### Table of change in volume per atom and maximum gap near the Fermi level for point defects in crystals that contain oxygen

The table lists the change in volume per atom and maximum gap near the Fermi level of 10 point defects in crystals that contain oxygen, calculated with PBE+D3(BJ) in CP2K.

\begin{tabular}{lrrrr}
\hline
crystal & crystal structure & defect & change in volume (\%) & max. gap near the Fermi level (eV) \\
\hline
Ca4Bi2O & I4/mmm & 10\% Te & -0.41 & 0.9 \\
In2Si2O7 & C2/m & 14.3\% N & 1.80 & 0.9 \\
MgGa4CdO8 & F-43m & 25\% Sn & 7.91 & 1.4 \\
BaO2 & I4/mmm & Sr-doped, cell of 24 atoms & -1.88 & 2.3 \\
K3BiO3 & P2\_13 & Cd-doped, cell of 28 atoms & -1.49 & 2.4 \\
K3GaO3 & C2/m & Sr-doped, cell of 28 atoms & 1.83 & 2.4 \\
Mg2SO & P4/mmm & Cl-doped, +0.5\% biaxial strain in the (001) plane, cell of 32 atoms & 1.26 & 2.8 \\
SiO2 & rutile & 12.5\% N, +1\% biaxial strain in the (001) plane & 1.01 & 3.2 \\
MgO & rock salt & 12.5\% F & 6.33 & 3.5 \\
Al2O3 & R-3c & Ga-doped, cell of 40 atoms & 1.04 & 5.6 \\
\hline
\end{tabular}

- The change in volume per atom ranges from −1.88 % for Sr-doped BaO2 to 7.91 % for MgGa4CdO8 with 25% Sn.
- The data give no sign of a clear connection between maximum gap near the Fermi level and change in volume per atom.
- The 3 crystals that contain magnesium have a mean change in volume per atom of 5.17 %, the others a mean of 0.27 %.